Calculated substitution energy and gap between filled and empty levels for point defects in crystals that contain rubidium

Here are 10 point defects in crystals that contain rubidium with their substitution energy and gap between filled and empty levels. The values come from PBEsol calculations run in VASP.

| crystal | crystal structure | defect | substitution energy (eV) | gap between filled and empty levels (eV) |
|---|---|---|---|---|
| RbTlO | P4/nmm | P-doped, cell of 24 atoms | 3.316 | 0.0 |
| RbKSn2O3 | R-3m | In-doped, cell of 28 atoms | 1.173 | 0.0 |
| RbMnSb | P4/nmm | V-doped, −1.5% biaxial strain in the (001) plane, cell of 24 atoms | 0.512 | 0.0 |
| RbCdF3 | cubic perovskite | In-doped, cell of 35 atoms | 0.092 | 0.0 |
| Rb2AgMoCl6 | Fm-3m | S-doped, cell of 30 atoms | 1.222 | 0.0 |
| RbBF4 | Cmcm | Zn-doped, cell of 36 atoms | 6.305 | 0.6 |
| RbKTiCl6 | F-43m | Sn-doped, cell of 36 atoms | 2.967 | 2.1 |
| CsRb3H4 | Pm-3m | Na-doped, cell of 32 atoms | 0.214 | 2.4 |
| Cs5RbCl6 | P-3m1 | I-doped, cell of 36 atoms | 0.795 | 4.4 |
| RbK2Cl3 | I4/mmm | Br-doped, cell of 30 atoms | 0.328 | 4.8 |

The mean gap between filled and empty levels is 2.8 eV among the 4 crystals that contain chlorine and 0.5 eV among the remaining ones. As far as this table goes, the gap between filled and empty levels doesn't follow the substitution energy in any consistent way. These are neutral defects, with energies given for atom exchange with the pure elements.